Table of ionisation energy and minimum direct gap for films with (311) faces

For 7 films with (311) faces, the table gives the ionisation energy and minimum direct gap as calculated with PBEsol in the unnamed code.

| crystal | crystal structure | film | ionisation energy (eV) | minimum direct gap (eV) |
|---|---|---|---|---|
| Cu2O(311) | Pn-3m | 6.4 Å | 4.832 | 0.629 |
| Li9AgO5(311) | – | 14 Å, Ag at the surface | 4.788 | 1.152 |
| Si(311) | diamond | 9.8 Å, H-capped | 4.953 | 1.344 |
| NaLi9O5(311) | – | 14 Å, Na at the surface | 2.873 | 1.662 |
| Li9CuO5(311) | – | 14 Å, Cu at the surface | 3.251 | 2.122 |
| Li2O(311) | antifluorite | 18.0 Å | 4.228 | 2.976 |
| CaF2(311) | fluorite | 16.3 Å | 7.373 | 5.997 |

The highest ionisation energy belongs to CaF2(311) at 7.373 eV, the lowest ionisation energy to NaLi9O5(311) at 2.873 eV. Across these crystals, ionisation energy and minimum direct gap do not follow each other in any clear way. Averaged over the 4 crystals that contain lithium, the ionisation energy is 3.785 eV. For the others it is 5.719 eV.